Crystals of space group Cm and their calculated mean nearest-neighbour distances

In the table below are the mean nearest-neighbour distances of 20 crystals of space group Cm. These values were not taken from elsewhere but calculated by us with WC in SIESTA. No calculation stands behind the mean atomic mass, which we obtained from the formula of each crystal.

```
crystal      mean nearest-neighbour distance (Å)  mean atomic mass (u)
Al4In2As3N3                                 2.09                 50.36
Ga3InO6                                     1.90                 42.00
Y2HfTiO7                                    1.94                 46.92
GaIn3As2P2                                  2.50                 78.25
MgZnGeO4                                    1.84                 32.33
V2O5                                        1.73                 25.98
Al5InAs5P                                   2.45                 54.61
AlGa7Sb3As5                                 2.51                 78.43
TaNbP4                                      2.46                 66.29
HfNb5C3N3                                   2.18                 60.09
YAl2InO6                                    1.95                 35.37
MgIn2Sb                                     2.98                 93.93
MgIn2As                                     2.77                 82.22
ScAl3O6                                     1.82                 22.19
AlNiAg3                                     2.71                 81.86
Ga2AsP                                      2.40                 61.34
AlNiCu3                                     2.51                 55.26
ScAl2InO6                                   1.93                 30.97
Nb2O5                                       1.93                 37.97
Ta2O5                                       1.94                 63.13
```

Among these crystals, MgIn2Sb has the largest mean nearest-neighbour distance, at 2.98 Å, while V2O5 has the smallest, at 1.73 Å. As the mean nearest-neighbour distance becomes larger, the mean atomic mass generally becomes higher as well, though a few crystals may depart from this pattern. Against this trend, Al5InAs5P combines a larger mean nearest-neighbour distance than Ta2O5 (2.45 Å versus 1.94 Å) with a mean atomic mass that is lower (54.61 u versus 63.13 u). The mean atomic mass of ScAl2InO6 and of Ta2O5 differs clearly (30.97 u and 63.13 u) even though their mean nearest-neighbour distance is nearly identical (1.93 Å and 1.94 Å). The values V2O5 1.73 Å, Nb2O5 1.93 Å, Ta2O5 1.94 Å show the mean nearest-neighbour distance rising with every step down the group of the one element that changes.